### Calculated defect formation energy, maximum shift of a host atom and gap between filled and empty levels of point defects in crystals that contain hafnium

Below are 10 point defects in crystals that contain hafnium. Their defect formation energy, maximum shift of a host atom and gap between filled and empty levels come from calculations with PBE+D3(BJ) in VASP.

```
crystal    crystal structure                                                                         defect  defect formation energy (eV)  max. shift of a host atom (Å)  gap between filled and empty levels (eV)
ZrHfS4                  P2/m                                            Zr-on-Hf antisite, cell of 24 atoms                          0.10                           0.02                                       0.7
ZrHfSe3S                P3m1  Se-on-S antisite, +0.75% biaxial strain in the (0001) plane, cell of 24 atoms                          0.49                           0.04                                       0.2
Hf2Se3S                 P3m1     Se-on-S antisite, −2% biaxial strain in the (0001) plane, cell of 24 atoms                          0.58                           0.03                                       0.0
HfTiS4                 P-3m1                                            Ti-on-Hf antisite, cell of 24 atoms                          0.83                           0.08                                       0.1
HfSe2              CdI2 type    Hf interstitial, −0.5% biaxial strain in the (0001) plane, cell of 28 atoms                          3.08                           0.09                                       0.0
HfSnS4                 P-3m1                                                   Sn vacancy, cell of 23 atoms                          3.50                           1.01                                       0.8
ZrHf3SeS7                 Cm                                     Hf vacancy (site 3 of 3), cell of 23 atoms                          6.99                           0.90                                       0.6
HfPtS4                  P2/m          Hf vacancy, +1.6% biaxial strain in the (100) plane, cell of 23 atoms                          7.22                           0.82                                       0.0
ZrHfSe4                P-3m1                                                   Zr vacancy, cell of 23 atoms                          7.27                           0.07                                       0.0
Hf2SeS3                 P3m1                                     Hf vacancy (next to 6 S), cell of 23 atoms                          7.55                           1.26                                       0.6
```

- In the table, the defect formation energy ranges from 0.10 eV for the Zr-on-Hf antisite in ZrHfS4 to 7.55 eV for the Hf vacancy in Hf2SeS3. So the Hf vacancy in Hf2SeS3 has the highest defect formation energy and the Zr-on-Hf antisite in ZrHfS4 the lowest defect formation energy.
- The maximum shift of a host atom and the defect formation energy tend to rise together. A crystal with a larger maximum shift of a host atom usually has a higher defect formation energy too.
- An exception is the Sn vacancy in HfSnS4. Its maximum shift of a host atom is larger than that of the Zr vacancy in ZrHfSe4, at 1.01 Å against 0.07 Å. Its defect formation energy is lower, though, at 3.50 eV against 7.27 eV.

We only look at neutral defects. Their energies refer to exchange of atoms with the pure elements.